Mean nearest-neighbour distance and formation energy for a set of crystals that contain titanium

The following table gives calculated values of mean nearest-neighbour distance and formation energy for 15 crystals that contain titanium. All values were obtained with SevenNet-l3i5 in SevenNet 0.13.0.

| crystal | structure | mean nearest-neighbour distance (Å) | formation energy (eV/atom) |
|---|---|---|---|
| La2MgTiO6 | R-3 | 2.0686 | -3.266 |
| ZrTi3O8 | P-4m2 | 1.9846 | -3.101 |
| HfTi3O8 | I-42m | 1.9062 | -3.073 |
| KLaTi2O6 | Amm2 | 2.0704 | -3.058 |
| Y2TiAlO6 | P4/mmm | 2.0250 | -3.052 |
| TiZnO3 | R-3 | 1.9181 | -2.381 |
| TiSiSn2O8 | I-4m2 | 1.7944 | -2.085 |
| Hf3Ti2N5 | Immm | 2.2129 | -1.765 |
| Zr2HfTiN2 | Amm2 | 2.1819 | -1.267 |
| Ti6TaWC8 | P2/m | 2.1731 | -0.786 |
| TiSi2 | Fddd | 2.5402 | -0.581 |
| TiCuN2 | P6_3/mmc | 2.0975 | -0.378 |
| Ti3Ga | P6_3/mmc | 2.8132 | -0.363 |
| TiRuCN | P4/mmm | 2.1350 | -0.182 |
| Ti2Al3 | R-3m | 2.7895 | -0.130 |

- Ti2Al3 stands at the upper end of the range, with a formation energy of -0.130 eV/atom, and La2MgTiO6 at the lower end, with -3.266 eV/atom.
- As a rule, though with some exceptions, the crystals with a higher formation energy are also those with a larger mean nearest-neighbour distance.
- TiSiSn2O8 departs from this tendency. Its formation energy is higher than that of La2MgTiO6 (-2.085 eV/atom against -3.266 eV/atom), yet its mean nearest-neighbour distance is smaller (1.7944 Å against 2.0686 Å).
- The mean formation energy is -2.859 eV/atom among the 7 crystals that contain oxygen and -0.681 eV/atom among those that do not.

Whether all of these crystals can actually be made is not something calculations of this kind reveal, and several exist only on paper.